### Computed band gap, electron affinity and ionisation energy for films with (11-20) faces that contain antimony

Calculations with HSE06@PBE, carried out in GPAW 26.7.0, provide the band gap, electron affinity and ionisation energy of the 9 films with (11-20) faces that contain antimony listed in the table below. The calculations were performed on crystal structures that had first been relaxed with r2SCAN.

| crystal | crystal structure | film | band gap (eV) | electron affinity (eV) | ionisation energy (eV) |
|---|---|---|---|---|---|
| InAlSb2(11-20) | R3m | 6.7 Å | 0.66 | 4.396 | 5.051 |
| AlGa2Sb3(11-20) | P3m1 | 8.8 Å | 1.22 | 3.728 | 4.950 |
| Al2SbP(11-20) | P3m1 | 14.3 Å | 1.29 | 3.739 | 5.027 |
| AlIn2Sb3(11-20) | P3m1 | 9.1 Å | 1.34 | 3.640 | 4.977 |
| Al2InSb3(11-20) | P3m1 | 8.9 Å | 1.36 | 3.727 | 5.089 |
| AlInSbP(11-20) | R3m | 10.8 Å | 1.39 | 3.934 | 5.329 |
| AlSb(11-20) | wurtzite | 10.9 Å | 1.69 | 3.598 | 5.291 |
| NaSbO3(11-20) | R-3 | 5.3 Å | 4.03 | 4.034 | 8.062 |
| CsSbF6(11-20) | R-3 | 7.6 Å | 8.00 | 3.357 | 11.354 |

Of the crystals in the table, CsSbF6(11-20) has the largest band gap (8.00 eV) and InAlSb2(11-20) the smallest (0.66 eV). Crystals with a larger band gap tend to have a higher ionisation energy as well, although the relation is not strict. AlIn2Sb3(11-20) departs from this tendency: its band gap is larger than that of InAlSb2(11-20) (1.34 eV against 0.66 eV), yet its ionisation energy is lower (4.977 eV against 5.051 eV). The mean band gap is 1.19 eV for the 4 crystals that contain indium and 3.25 eV for those that do not.